We calculated the maximum gap near the Fermi level and maximum shift of a host atom of 9 silicon interstitials with PBE, using VASP, and collect the values below.

```
crystal   crystal structure                             defect  max. gap near the Fermi level (eV)  max. shift of a host atom (Å)
SiS2                  I-42d  Si interstitial, cell of 31 atoms                                1.39                            1.0
Ga2SiO5                Pnma  Si interstitial, cell of 33 atoms                                0.92                            0.9
SiO2                     C2  Si interstitial, cell of 25 atoms                                2.96                            1.5
Si                 P6_3/mmc  Si interstitial, cell of 37 atoms                                0.34                            0.1
HfPtSi         half-Heusler  Si interstitial, cell of 25 atoms                                0.22                            0.3
Si2GeN4               I-42d  Si interstitial, cell of 29 atoms                                0.66                            0.6
Si4SnC5                P3m1  Si interstitial, cell of 31 atoms                                0.46                            0.3
Si3Ge3N8                 R3  Si interstitial, cell of 29 atoms                                1.66                            0.7
Si2CO6                   C2  Si interstitial, cell of 37 atoms                                2.31                            0.9
```

At the top of the maximum gap near the Fermi level range stands the Si interstitial in SiO2 with 2.96 eV. At the bottom stands the Si interstitial in HfPtSi with 0.22 eV. The maximum shift of a host atom and the maximum gap near the Fermi level tend to move together. Where the maximum shift of a host atom is larger, the maximum gap near the Fermi level is mostly larger too. Compare the Si interstitial in SiS2 and the Si interstitial in Si2CO6: the maximum shift of a host atom is 1.0 Å for the Si interstitial in SiS2 and 0.9 Å for the Si interstitial in Si2CO6, while the maximum gap near the Fermi level is 1.39 eV and 2.31 eV. Against the tendency, the maximum gap near the Fermi level of the Si interstitial in SiS2 is smaller.